Crystals that contain magnesium: band gap and formation energy

For 13 crystals that contain magnesium, the band gap and formation energy were calculated with PBEsol, using Quantum ESPRESSO, and are collected in the table that follows. It should be kept in mind that the mean atomic mass follows from the formula alone and is not a computed result. It should be borne in mind that calculations of this kind do not show whether all of these crystals can be made. Some of them exist only on paper.

| crystal | mean atomic mass (u) | band gap (eV) | formation energy (eV/atom) |
|---|---|---|---|
| Mg4CuO5 (I4/mmm) | 24.1 | 0.00 | −2.31 |
| MgSnSeS (R3m) | 63.5 | 0.37 | −0.85 |
| Y2MgSe4 (spinel) | 74.0 | 1.22 | −1.70 |
| Rb4SrMgZn2F12 (I4/mmm) | 40.6 | 4.69 | −2.94 |
| SrLi2MgAsPO8 (P3) | 25.7 | 4.45 | −2.39 |
| MgZn4O5 (I-4) | 36.6 | 1.14 | −1.71 |
| Mg2SiS4 (spinel) | 29.3 | 1.16 | −1.06 |
| Mg3CdI2N2 (Cmm2) | 58.4 | 0.96 | −0.58 |
| Mg3ZnO4 (C2/c) | 25.3 | 3.25 | −2.43 |
| Mg3CdN (Pm-3m) | 39.9 | 0.00 | −0.39 |
| MgTiPd2 (P4/mmm) | 71.3 | 0.00 | −0.63 |
| MgZnPF (P-6m2) | 34.9 | 0.18 | −1.32 |
| BaLi2MgAsPO8 (P3) | 29.2 | 4.41 | −2.40 |

- On the whole, crystals with a larger band gap have a lower formation energy.
- The tendency does not hold in every case. Compare Mg2SiS4 and Mg4CuO5: the former has the larger band gap (1.16 eV against 0.00 eV), but its formation energy is higher (−1.06 eV/atom against −2.31 eV/atom).
- A second exception is found in SrLi2MgAsPO8 and Mg3ZnO4: SrLi2MgAsPO8 has the larger band gap (4.45 eV against 3.25 eV), yet its formation energy of −2.39 eV/atom is higher than that of Mg3ZnO4, which is −2.43 eV/atom.
- If we separate the 3 crystals that contain phosphorus from the rest, we find a mean band gap of 3.01 eV for them and of 1.28 eV for the others.